The table lists the minimum direct gap and electron affinity of 19 films that contain oxygen, as calculated with PBE+D3 in VASP 6.6.1. Structural relaxation had been carried out separately, with PBEsol, prior to these calculations.

\begin{tabular}{lrrrr}
\hline
crystal & crystal structure & film & minimum direct gap (eV) & electron affinity (eV) \\
\hline
GeSnO4(100) & Cmmm & 9.7 Å & 0.680 & 7.055 \\
GeO2(100) & rutile & 11.1 Å & 2.101 & 6.237 \\
SiGeO4(110) & I4\_1md & 8.6 Å & 2.956 & 5.518 \\
CaSb2O6(11-20) & P-31m & 5.3 Å & 1.872 & 5.389 \\
SiO2(010) & Cc & 13.1 Å & 1.648 & 4.890 \\
Zn3CdO4(11-20) & P3m1 & 8.2 Å & 0.999 & 4.848 \\
CdSO4(100) & Pmn2\_1 & 9.8 Å & 3.380 & 4.628 \\
GaInO3(0001) & R-3 & 18.8 Å & 1.752 & 4.411 \\
Cu2O(111) & Pn-3m & 4.9 Å & 0.812 & 4.407 \\
Mg2Cd3O5(001) & – & 12 Å, Mg at the surface & 1.420 & 4.321 \\
InCu3O2(0001) & R-3m & 13.0 Å & 0.296 & 3.982 \\
Ga2O3(0001) & R-3c & 9.0 Å & 2.988 & 3.942 \\
MgZnO2(11-20) & P3m1 & 9.8 Å & 2.113 & 3.580 \\
RbTlO(100) & P4/nmm & 12.7 Å & 1.087 & 2.886 \\
TeO2(001) & P4\_32\_12 & 9.3 Å & 2.682 & 2.738 \\
Al2O3(100) & C2/m & 5.7 Å & 4.286 & 2.733 \\
Sr2Cd3O5(001) & – & 12 Å, Sr at the surface & 0.822 & 2.269 \\
Ba2PbO4(001) & I4/mmm & 6.6 Å & 1.888 & 2.138 \\
Li2CdSiO4(100) & C2/m & 14.4 Å & 2.038 & 0.936 \\
\hline
\end{tabular}

Within this set, the electron affinity and the minimum direct gap vary without a clear connection.